### Table of distance to the site's neighbours and change in volume per atom across point defects in crystals that contain lanthanum

This memo covers 15 point defects in crystals that contain lanthanum. Their distance to the site's neighbours and change in volume per atom come from SevenNet-0 calculations run in SevenNet and are given in the table that follows.

```
crystal	crystal structure	defect	mean distance to neighbours (Å)	change in volume (%)
LaVO4	I4_1/amd	Zr-doped, cell of 36 atoms	1.9752	2.24
LaTaO4	P2_1/c	W-doped, cell of 24 atoms	2.0213	0.19
KLaRu2O6	Amm2	Ta-doped, cell of 30 atoms	2.0167	1.35
La2MgZn3Al4	P-4m2	Ga-doped, cell of 30 atoms	2.6130	0.09
La2MgHfO6	P2_1/c	4.17% N	2.2712	0.58
LaCu2Ge2	I4/mmm	25% Al	2.4716	0.11
LaLuO3	P3m1	Sc-doped, cell of 30 atoms	2.0602	-0.35
La2O3	C2/m	Cl-doped, −4.5% biaxial strain in the (11-20) plane, cell of 25 atoms	2.9690	2.00
LaCu2Si2	I4/mmm	As-doped, cell of 25 atoms	2.5336	0.71
La2InRu6Si3	Pmm2	Sr-doped, cell of 24 atoms	3.4935	-1.02
LaO	rock salt	F-doped, cell of 32 atoms	2.6373	0.18
LaAlO3	I4/mcm	25% Ba	2.7692	2.16
SrLaCuO4	I4mm	5% N	2.1623	0.32
LaMg2Ni	Cmcm	25% Pd	2.9241	1.62
La2Zr2O7	Fd-3m	Ce-doped, cell of 44 atoms	2.5344	-0.37
```

Knowing the change in volume per atom of a crystal in this set does not tell you much about its distance to the site's neighbours.